Aluminium-doped crystals: substitution energy, change in volume per atom and distance to the site's neighbours

The table lists the substitution energy, change in volume per atom and distance to the site's neighbours of 9 aluminium-doped crystals, calculated with PET-OMat-S+D3(BJ) in UPET.

\begin{tabular}{lrrrrr}
\hline
crystal & crystal structure & defect & substitution energy (eV) & change in volume (\%) & mean distance to neighbours (Å) \\
\hline
InBP2 & P-4m2 & Al-doped, cell of 32 atoms & -1.8 & 3.4 & 2.396 \\
SiO2 & P4\_2/mnm & Al-doped, cell of 24 atoms & 1.2 & 1.9 & 1.862 \\
SiC & P6\_3mc & Al-doped, cell of 32 atoms & 1.6 & 1.1 & 1.970 \\
WMoSe4 & P-6m2 & Al-doped, cell of 24 atoms & 2.4 & 0.9 & 2.546 \\
SiPbC2 & P3m1 & Al-doped, cell of 36 atoms & 0.1 & 0.7 & 2.100 \\
Ge3N4 & P6\_3/m & Al-doped, cell of 28 atoms & -1.5 & 0.2 & 1.852 \\
CdTe & wurtzite & Al-doped, cell of 36 atoms & 0.3 & -0.6 & 2.657 \\
InSe & P-6m2 & Al-doped, cell of 32 atoms & -0.3 & -1.0 & 2.517 \\
ScN & zinc blende & Al-doped, cell of 32 atoms & 0.9 & -1.9 & 1.942 \\
\hline
\end{tabular}

Knowing the distance to the site's neighbours of a crystal in this table tells us little about its change in volume per atom. Of all entries, Al-doped InBP2 has the largest change in volume per atom, at 3.4 %, and Al-doped ScN the smallest change in volume per atom, at -1.9 %. A similar distance to the site's neighbours, 1.970 Å for Al-doped SiC and 1.942 Å for Al-doped ScN, does not bring a similar change in volume per atom. The values are 1.1 % and -1.9 %.

The defects are neutral, and their energies refer to atoms exchanged with the pure elements.